# Crystals that contain titanium: mean nearest-neighbour distance and density

We calculated mean nearest-neighbour distance and density for 13 crystals that contain titanium with rigid-ion Morse, using LAMMPS, and put the results in the table below. Just to be clear, the mean atomic mass comes from the formula, not from the calculations.

| crystal | mean nearest-neighbour distance (Å) | density (g/cm³) | mean atomic mass (u) |
|---|---|---|---|
| ZrTiZn2O6 (R-3) | 1.984 | 5.5 | 37 |
| Sr2TiSnO6 (P4/mcc) | 2.134 | 5.7 | 44 |
| ZrTiO4 (I4_1/amd) | 1.818 | 4.5 | 34 |
| Mg2TiO4 (Imma) | 1.965 | 3.5 | 23 |
| TiZnO3 (R-3) | 1.922 | 5.2 | 32 |
| BaSrZrTiO6 (P4_2/mmc) | 2.162 | 5.7 | 46 |
| MgTi2MnO6 (R3) | 1.940 | 4.1 | 27 |
| TiSiSn2O8 (C2/m) | 1.889 | 5.7 | 37 |
| Ba2SrTi3O9 (P-3m1) | 2.149 | 5.7 | 43 |
| Zr3Ti2O10 (I4/mmm) | 2.174 | 5.5 | 35 |
| Sr3ZrTi2O9 (P-3m1) | 2.133 | 5.1 | 40 |
| ZrTiSi2O8 (P3) | 1.697 | 2.2 | 27 |
| MgTiSnO5 (Cmc2_1) | 1.933 | 4.6 | 34 |

There's a general trend here: the higher the density, the higher the mean atomic mass, more or less. One exception is Zr3Ti2O10 against Sr3ZrTi2O9: Zr3Ti2O10 has the higher density (5.5 g/cm³ versus 5.1 g/cm³), but its mean atomic mass is lower, 35 u versus 40 u. Why is Sr3ZrTi2O9 less dense than Zr3Ti2O10 when its atoms are heavier? Each atom in Sr3ZrTi2O9 occupies 12.80 Å³, compared with 10.65 Å³ in Zr3Ti2O10, and that extra room outweighs the extra mass. Of the crystals listed, 4 contain strontium. Their density averages 5.5 g/cm³, against 4.5 g/cm³ for the remaining ones.